Below are 13 crystals of three elements with their effective electron mass and band gap. All values are calculated: MS0, run in VASP 6.6.1.

| crystal | electron mass (mₑ) | band gap (eV) |
|---|---|---|
| SiCN2 (Pmn2_1) | 0.598 | 2.28 |
| Si5GeSn2 (Cmm2) | 0.293 | 0.63 |
| HfInAu (half-Heusler) | 0.367 | 0.53 |
| WMoSe6 (P4/n) | 0.950 | 0.80 |
| KTaO3 (cubic perovskite) | 0.406 | 2.44 |
| YGaO3 (R-3c) | 0.507 | 4.57 |
| Ti2N2O (Cmc2_1) | 0.955 | 2.47 |
| TiInAu (half-Heusler) | 0.675 | 0.54 |
| In3AsP2 (Imm2) | 0.046 | 0.62 |
| ScGaO3 (R-3c) | 1.420 | 4.29 |
| HfTiSe4 (P2_1) | 0.868 | 0.47 |
| Mg3Zn2O5 (R-3m) | 0.311 | 3.40 |
| Hf3TiSe8 (P1) | 0.963 | 0.60 |

The effective electron mass is largest for ScGaO3, with 1.420 mₑ, and smallest for In3AsP2, with 0.046 mₑ. Sorting by effective electron mass gives no clear order in the band gap. For WMoSe6 and Ti2N2O the effective electron mass is almost equal (0.950 mₑ, 0.955 mₑ). Their band gaps differ clearly, 0.80 eV and 2.47 eV. Crystals that contain selenium (3 of them) show a mean effective electron mass of 0.927 mₑ. The others show 0.558 mₑ.